The table below lists the calculated change in volume per atom, distance to the site's neighbours and substitution energy of 13 boron-doped crystals. All values were obtained with MACE-MPA-0 in MACE.

```
crystal,crystal structure,defect,change in volume (%),mean distance to neighbours (Å),substitution energy (eV)
Si4Ge3C,Cm,"B-doped, cell of 32 atoms",1.0,2.0836,-0.4
Zr3HfN4,Pm-3m,"B-doped, cell of 32 atoms",0.9,2.3267,1.5
HfN,rock salt,"B-doped, cell of 32 atoms",0.9,2.2935,1.5
TaN,WC type,"B-doped, cell of 36 atoms",0.6,2.2410,2.5
Ru4Si3Ge,R3,"B-doped, cell of 32 atoms",-1.1,2.6972,1.8
Si4Ge,R-3m,"B-doped, cell of 40 atoms",-2.2,2.1272,0.9
Si3Ge3N8,P-6,"B-doped, cell of 28 atoms",-2.5,1.6167,2.2
ZnAg2GeSe4,I-4,"B-doped, cell of 40 atoms",-2.6,2.1073,1.0
BeO,P4_2/mnm,"B-doped, cell of 32 atoms",-2.7,1.5034,2.2
Si7Ge,Cm,"B-doped, cell of 32 atoms",-2.8,2.0837,0.7
Zn2SiO4,I-42d,"B-doped, cell of 28 atoms",-2.9,1.5065,2.9
InP,zinc blende,"B-doped, cell of 32 atoms",-4.1,2.1354,1.7
Ge2SiN4,I-42d,"B-doped, cell of 28 atoms",-4.7,1.6085,-0.2
```

Within this table, the substitution energy and the change in volume per atom show no clear relation to each other.

Energies of the neutral defects are given relative to the pure elements, with which atoms are exchanged.